# Niobium-doped crystals: change in volume per atom, density of states near the Fermi level and substitution energy

The following table gives the change in volume per atom, density of states near the Fermi level and substitution energy of 18 niobium-doped crystals. The values are results of r2SCAN calculations carried out in the unnamed plane-wave code.

| crystal | crystal structure | defect | change in volume (%) | DOS within 0.4 eV of the Fermi level (states/eV per atom) | substitution energy (eV) |
|---|---|---|---|---|---|
| WSi4C5 | R3m | Nb-doped, cell of 40 atoms | 0.66 | 0.20 | -1.02 |
| WSiC2 | P6_3mc | Nb-doped, cell of 32 atoms | 0.75 | 0.35 | -0.92 |
| Co3W | P6_3/mmc | Nb-doped, cell of 24 atoms | 0.21 | 0.59 | -0.58 |
| ReMoTe2S2 | Imm2 | Nb-doped, cell of 24 atoms | 1.14 | 0.43 | -0.53 |
| W2Si3Ge | Cmmm | Nb-doped, cell of 24 atoms | 0.97 | 0.18 | -0.51 |
| RuMo | WC type | Nb-doped, cell of 36 atoms | 0.43 | 0.91 | -0.08 |
| TaAgS3 | Cmcm | Nb-doped, cell of 30 atoms | 0.04 | 0.04 | 0.01 |
| TiB | Pnma | Nb-doped, cell of 32 atoms | 0.52 | 0.47 | 0.05 |
| TaW | P2/m | Nb-doped, cell of 32 atoms | -0.01 | 0.73 | 0.06 |
| TiTaSi4 | F222 | Nb-doped, cell of 36 atoms | 0.39 | 0.27 | 0.19 |
| Ta4Ru3W | I4/mmm | Nb-doped, cell of 32 atoms | 0.03 | 0.81 | 0.23 |
| ZrTi3Si4 | Pm | Nb-doped, cell of 32 atoms | 0.20 | 0.36 | 0.26 |
| ZrHf3Mo2N6 | R3 | Nb-doped, cell of 48 atoms | -0.28 | 0.39 | 0.27 |
| Ti2Pd | I4/mmm | Nb-doped, cell of 27 atoms | 0.58 | 0.72 | 0.57 |
| ZrB2 | P6/mmm | Nb-doped, cell of 24 atoms | -1.43 | 0.14 | 0.92 |
| HfTi3C2N2 | Pm | Nb-doped, cell of 32 atoms | 0.82 | 0.31 | 1.06 |
| ZrHf2Ti2N5 | C2/m | Nb-doped, cell of 30 atoms | 0.68 | 0.36 | 1.34 |
| ZrHfH4 | Imma | Nb-doped, cell of 24 atoms | -1.82 | 0.27 | 1.36 |

No clear relation between the density of states near the Fermi level and the substitution energy appears in this table. The density of states near the Fermi level ranges from 0.04 states/eV per atom for Nb-doped TaAgS3 to 0.91 states/eV per atom for Nb-doped RuMo. Defect energies are for neutral defects, with atoms exchanged with the pure elements.